Sheets that contain tellurium: mean nearest-neighbour distance and minimum direct gap

The following table collects mean nearest-neighbour distance and minimum direct gap for 12 sheets that contain tellurium. These are calculated values, obtained with LDA using GPAW 26.7.0.

```
crystal,form,mean nearest-neighbour distance (Å),minimum direct gap (eV)
Ga4TeSe2S,single layer,2.416,1.6
Bi2TeSe2,single layer,2.903,1.3
SnTe,single layer,2.872,0.5
GeSb2Te2S2,single layer,2.746,0.4
GeSnTe2,single layer,2.770,0.7
Sc2SnTe4,single layer,2.894,0.8
Sc2Te2Se,single layer,2.732,1.0
Mo2TeS3,single layer,2.423,1.6
GaSbTe2S,single layer,2.716,0.7
Bi2Te3,2 layers,3.062,0.5
Sc2TeSe2,single layer,2.649,1.3
In4Te2SeS,single layer,2.617,1.4
```

The mean nearest-neighbour distance of Bi2Te3, 3.062 Å, is the largest in the table, while that of Ga4TeSe2S, 2.416 Å, is the smallest. If we compare the mean nearest-neighbour distance with the minimum direct gap, we see a general tendency for a larger mean nearest-neighbour distance to come with a smaller minimum direct gap.

The tendency is not without exceptions. Compare Bi2TeSe2 with GeSb2Te2S2: the mean nearest-neighbour distance of Bi2TeSe2, 2.903 Å, is larger than the 2.746 Å of GeSb2Te2S2, and yet the minimum direct gap of Bi2TeSe2, 1.3 eV, is larger than that of GeSb2Te2S2, 0.4 eV. Although GeSb2Te2S2 and Sc2Te2Se differ little in mean nearest-neighbour distance (2.746 Å against 2.732 Å), their minimum direct gaps are clearly apart: 0.4 eV against 1.0 eV.